# Calculated lattice parameter a and formation energy of crystals of space group P2/m that contain nitrogen

The following table holds calculated lattice parameter a and formation energy for 18 crystals of space group P2/m that contain nitrogen. The calculations used PET-MAD-S 1.6 and were run in UPET.

\begin{tabular}{lrr}
\hline
crystal & a (Å) & formation energy (eV/atom) \\
\hline
HfMo3N4 & 4.983 & -0.794 \\
ZrMo3N4 & 5.005 & -0.782 \\
ZrHfMo2N4 & 5.088 & -1.070 \\
YAl5N6 & 5.180 & -1.394 \\
ScAl2InN4 & 5.241 & -1.182 \\
ZrHfTiRuN4 & 5.242 & -1.368 \\
Ti2TaNbN4 & 5.254 & -1.553 \\
ScGaN2 & 5.331 & -1.184 \\
Sc2GaInN4 & 5.413 & -1.106 \\
ZrHfTiN3 & 5.486 & -1.939 \\
Zr2TiN3 & 5.506 & -1.927 \\
ZrNb2N3 & 5.511 & -1.396 \\
YSc4GaN6 & 5.541 & -1.784 \\
YSc4BN6 & 5.556 & -1.421 \\
ZrHf2N2 & 5.597 & -1.574 \\
Zr2HfN2 & 5.660 & -1.579 \\
La4H3N3 & 6.148 & -1.216 \\
La4H2N3F & 6.171 & -1.730 \\
\hline
\end{tabular}

In most cases, where the formation energy is higher, the lattice parameter a is smaller. The tendency does not hold for La4H3N3 and ZrHfTiN3. Although La4H3N3 has a higher formation energy (−1.216 eV/atom, compared with −1.939 eV/atom), its lattice parameter a is larger: 6.148 Å against 5.486 Å. The formation energy ranges from −1.939 eV/atom for ZrHfTiN3 to −0.782 eV/atom for ZrMo3N4. Averaged over the 3 crystals that contain molybdenum, the formation energy is −0.882 eV/atom. Over the remaining crystals it is −1.490 eV/atom.